### Table of minimum direct gap, electron affinity and ionisation energy for single layers

Here the calculated minimum direct gap, electron affinity and ionisation energy are shown for 10 single layers. The values come from HSE03 calculations carried out in VASP 6.6.1. The crystal structures used here were relaxed beforehand with PBEsol.

| crystal | minimum direct gap (eV) | electron affinity (eV) | ionisation energy (eV) |
|---|---|---|---|
| Bi2Se3 | 1.7 | 4.938 | 6.249 |
| PtSe2 | 2.1 | 4.222 | 6.062 |
| BaBi2Te4 | 1.8 | 4.463 | 5.998 |
| WS2 | 2.3 | 3.682 | 5.971 |
| PbSb2Te4 | 1.2 | 4.225 | 5.251 |
| WO2 | 2.5 | 5.010 | 6.901 |
| CoPS4 | 2.2 | 4.457 | 6.402 |
| WTe2 | 1.6 | 3.361 | 4.925 |
| WSe2 | 2.0 | 3.366 | 5.377 |
| Sc2Se3 | 2.7 | 4.638 | 6.642 |

The two ends of the minimum direct gap column are Sc2Se3, whose value of 2.7 eV is the largest, and PbSb2Te4, whose value of 1.2 eV is the smallest. The minimum direct gap mostly follows the ionisation energy, so that a higher ionisation energy tends to come with a larger minimum direct gap. One exception is Bi2Se3 compared with WS2: its ionisation energy is higher, 6.249 eV against 5.971 eV, but its minimum direct gap of 1.7 eV is smaller than the 2.3 eV of WS2. If only the 3 crystals that contain tellurium are considered, the mean minimum direct gap is 1.5 eV. The remaining crystals give a mean of 2.2 eV.